## Calculated maximum shift of a host atom and outward shift of the neighbours of magnesium vacancies

All maximum shift of a host atom and outward shift of the neighbours values in the following table come from SevenNet-l3i5 calculations in SevenNet. The table covers 17 magnesium vacancies.

| crystal | crystal structure | defect | max. shift of a host atom (Å) | mean outward shift of neighbours (Å) |
|---|---|---|---|---|
| MgZnCd2O4 | Pm | Mg vacancy, cell of 31 atoms | 0.685 | 0.36 |
| MgZnO2 | P3m1 | Mg vacancy, cell of 35 atoms | 0.616 | 0.32 |
| Mg3Zn2CdO6 | Pm | Mg vacancy (site 1 of 3), cell of 23 atoms | 0.355 | 0.26 |
| MgS | wurtzite | Mg vacancy, cell of 35 atoms | 0.322 | 0.08 |
| Mg2BiO4 | spinel | Mg vacancy, cell of 27 atoms | 0.297 | 0.20 |
| MgTi2MnO6 | R3 | Mg vacancy, cell of 39 atoms | 0.262 | 0.17 |
| Mg4ZnO5 | I4/m | Mg vacancy, cell of 39 atoms | 0.195 | 0.14 |
| MgCd2O3 | P-3m1 | Mg vacancy, cell of 23 atoms | 0.176 | 0.17 |
| MgGaInO4 | R3m | Mg vacancy, cell of 27 atoms | 0.165 | 0.15 |
| MgF2 | P4_2/mnm | Mg vacancy, cell of 23 atoms | 0.158 | 0.15 |
| KMgP | P4/nmm | Mg vacancy, cell of 23 atoms | 0.157 | 0.16 |
| Mg8SiGe3 | Pm-3m | Mg vacancy, cell of 23 atoms | 0.157 | 0.02 |
| Mg6ZnCrO8 | P4/mmm | Mg vacancy (site 2 of 3), cell of 31 atoms | 0.150 | 0.13 |
| Mg2Zn3SeS4 | R3m | Mg vacancy (next to 4 S), cell of 29 atoms | 0.131 | -0.11 |
| Mg4TeSeS2 | P3m1 | Mg vacancy (next to 3 S and 1 Se), cell of 31 atoms | 0.122 | 0.08 |
| MgMnGe | P4/nmm | Mg vacancy, cell of 23 atoms | 0.073 | -0.03 |
| MgO | R-3m | Mg vacancy, −2.4% biaxial strain in the (111) plane, cell of 31 atoms | 0.073 | 0.07 |

On the whole, maximum shift of a host atom rises with outward shift of the neighbours in this table, though not in every case. Among the exceptions I count the Mg vacancy in KMgP and the Mg vacancy in MgS. Here the crystal with the larger outward shift of the neighbours, the Mg vacancy in KMgP (0.16 Å against 0.08 Å), has the smaller maximum shift of a host atom (0.157 Å against 0.322 Å). The outward shift of the neighbours ranges from -0.11 Å for the Mg vacancy in Mg2Zn3SeS4 up to 0.36 Å for the Mg vacancy in MgZnCd2O4. Among the 3 crystals that contain cadmium, the outward shift of the neighbours averages 0.26 Å. The remaining crystals average 0.11 Å.